**Crystals of space group Cm: transverse speed of sound and shear modulus**

Below are transverse speed of sound and shear modulus of 8 crystals of space group Cm. None of the values is measured. They were computed in UPET with PET-MAD-S 1.6. Mean atomic mass comes from the chemical formula, not from the calculations.

| crystal | transverse speed of sound (km/s) | shear modulus (GPa) | mean atomic mass (u) |
|---|---|---|---|
| AlIn2AsN2 | 2.765 | 45 | 59.93 |
| Al5In2Sb3AsP3 | 2.808 | 33 | 64.12 |
| AlGa3Sb3P | 2.570 | 32 | 79.05 |
| HfSnC2 | 2.599 | 57 | 80.31 |
| Zn3CdHgPbSe6 | 1.673 | 18 | 99.18 |
| Mg2Zn3Cd2HgTe8 | 1.730 | 16 | 105.69 |
| TaNb3Sb2As2 | 2.891 | 76 | 106.63 |
| ZnCd2Te3 | 1.661 | 16 | 112.17 |

The trend is positive. A higher transverse speed of sound usually comes with a higher shear modulus. Compare Al5In2Sb3AsP3 with HfSnC2. The transverse speed of sound of Al5In2Sb3AsP3 is higher, at 2.808 km/s against 2.599 km/s. The shear modulus of Al5In2Sb3AsP3 is lower, at 33 GPa against 57 GPa. This breaks the trend. Of the crystals listed, 3 contain cadmium. On average, their transverse speed of sound is 1.688 km/s. For the others it is 2.727 km/s. AlGa3Sb3P and HfSnC2 have nearly the same transverse speed of sound: 2.570 km/s and 2.599 km/s. Their shear moduli differ clearly: 32 GPa and 57 GPa.